### Volume per atom and formation energy for a set of crystals that contain silver

The volume per atom and formation energy in the following table were computed in UPET with PET-MAD-S 1.6, for 9 crystals that contain silver. The mean atomic mass in the table is not a result of the calculations. It follows directly from the formula.

```
crystal          structure  volume per atom (Å³)  formation energy (eV/atom)  mean atomic mass (u)
AlAg2Pd              F-43m                 15.94                     -0.2459                 87.29
CdAg2SnSe2S2          Ama2                 26.69                     -0.3381                 83.62
ScAgSn        half-Heusler                 22.74                     -0.4664                 90.51
K4AgAuSb2             C2/m                 34.02                     -0.5717                 88.09
LaZnAgAs2             P3m1                 22.73                     -0.8081                 92.40
Cs2AgSbCl6          P4/mmm                 31.48                     -1.4865                 70.81
AgPF4                 Cmmm                 14.89                     -1.5763                 35.81
AgBiF4              Pmn2_1                 14.23                     -2.1481                 65.47
Rb2AgPdF6            Fm-3m                 16.25                     -2.1518                 49.92
```

AlAg2Pd has the highest formation energy in the table, -0.2459 eV/atom, and Rb2AgPdF6 the lowest, -2.1518 eV/atom. Crystals with a higher formation energy mostly have a higher mean atomic mass as well. AlAg2Pd and LaZnAgAs2 go against this. The formation energy of AlAg2Pd is higher (-0.2459 eV/atom against -0.8081 eV/atom), but its mean atomic mass is lower than that of LaZnAgAs2 (87.29 u against 92.40 u). For the 3 crystals that contain fluorine, the average formation energy is -1.9587 eV/atom. For all the others it is -0.6528 eV/atom.

Calculations of this kind don't show whether all of these crystals can be made, and some of them exist only on paper.